Crystals of three elements and their calculated minimum direct gap, mean nearest-neighbour distance and shear modulus

For 13 crystals of three elements, the minimum direct gap, mean nearest-neighbour distance and shear modulus were calculated with LDA, using VASP, and are collected in the table that follows.

```
crystal          structure  minimum direct gap (eV)  mean nearest-neighbour distance (Å)  shear modulus (GPa)
Mg3ZnO4              Pm-3m                     3.69                                 2.09                120.9
PbClF               P4/nmm                     3.24                                 2.67                 23.9
LiMgN         half-Heusler                     2.78                                 2.13                 92.8
SrCaS2                R-3m                     2.69                                 2.85                 40.2
BaTiO3                 R3m                     2.30                                 2.07                 69.8
ZrSnO3    cubic perovskite                     1.69                                 2.22                 80.1
Al3As2P               Imm2                     1.45                                 2.39                 42.9
ZrGeO4                Cmmm                     1.38                                 1.93                111.2
Ga3AsP2              I-4m2                     1.32                                 2.36                 52.2
Y3GaN4                R-3m                     1.24                                 2.32                 78.3
Zn3Te2Se             I-4m2                     1.05                                 2.52                 26.9
MoTeSe               P-6m2                     0.72                                 2.61                 39.0
Si2Ge3Sn              Imm2                     0.51                                 2.41                 49.1
```

Among these crystals, Mg3ZnO4 has the highest shear modulus and PbClF the lowest. A general tendency may be observed here: the higher the shear modulus, the smaller, as a rule, the mean nearest-neighbour distance. The tendency does not hold in every case. Compare LiMgN and BaTiO3: the former has the higher shear modulus (92.8 GPa against 69.8 GPa), but its mean nearest-neighbour distance is larger (2.13 Å against 2.07 Å). Averaged over the 4 crystals that contain oxygen, the shear modulus is 95.5 GPa. For the remaining crystals the mean is 49.5 GPa.